This entry collects band gap and lattice parameter a for 8 crystals of space group P3m1 that contain sulfur. The values come from r2SCAN calculations carried out in GPAW 26.7.0.

```
crystal     band gap (eV)   a (Å)
CdHgS2                0.6  4.1858
Hg6TeSeS4             0.0  4.3049
BePbS2                1.0  3.6375
Li4SeS3               1.0  4.0426
ZnCd3Se2S2            1.2  4.1386
Zn2Pb2SeS3            0.9  3.9687
Cd2HgTeS2             0.0  4.3255
Cd3TeS2               0.3  4.3045
```

Crystals that contain tellurium, of which there are 3, have a mean band gap of 0.1 eV. The rest average 0.9 eV. Where the band gap is larger, the lattice parameter a is usually smaller, although the relation is not strict. ZnCd3Se2S2 does not follow this pattern: its band gap is larger than that of Zn2Pb2SeS3 (1.2 eV against 0.9 eV), yet its lattice parameter a is larger (4.1386 Å against 3.9687 Å).